## Crystals of space group P312 that contain oxygen: density and lattice parameter a

UPET was used with PET-MAD-S 1.6 to calculate the density and lattice parameter a of the 9 crystals of space group P312 that contain oxygen tabulated below. The mean atomic mass is not a calculated result. It follows directly from the chemical formula.

```
crystal	density (g/cm³)	mean atomic mass (u)	a (Å)
MoGePbO6	6.5	52.4	5.12
HfCdMoO6	7.0	53.6	5.30
CdMoSnO6	6.2	47.0	5.27
CaMoGeO6	4.6	33.9	5.06
CdMoSiO6	5.5	36.9	4.92
LiNiClO6	3.9	21.9	4.60
BaMoGeO6	5.1	44.7	5.14
PbSbAsO6	6.7	55.5	5.12
SrMoGeO6	4.9	39.1	5.10
```

Sorting the table by mean atomic mass shows that the lattice parameter a is mostly larger where the mean atomic mass is higher, though not in every case. PbSbAsO6 and CdMoSnO6 go against this tendency. The mean atomic mass of PbSbAsO6 is higher (55.5 u compared with 47.0 u), but its lattice parameter a, at 5.12 Å, is smaller than the 5.27 Å of CdMoSnO6. The largest lattice parameter a in the table belongs to HfCdMoO6 (5.30 Å), and the smallest to LiNiClO6 (4.60 Å). Please bear in mind that some of these crystals exist only on paper, and calculations like these do not show which can be made.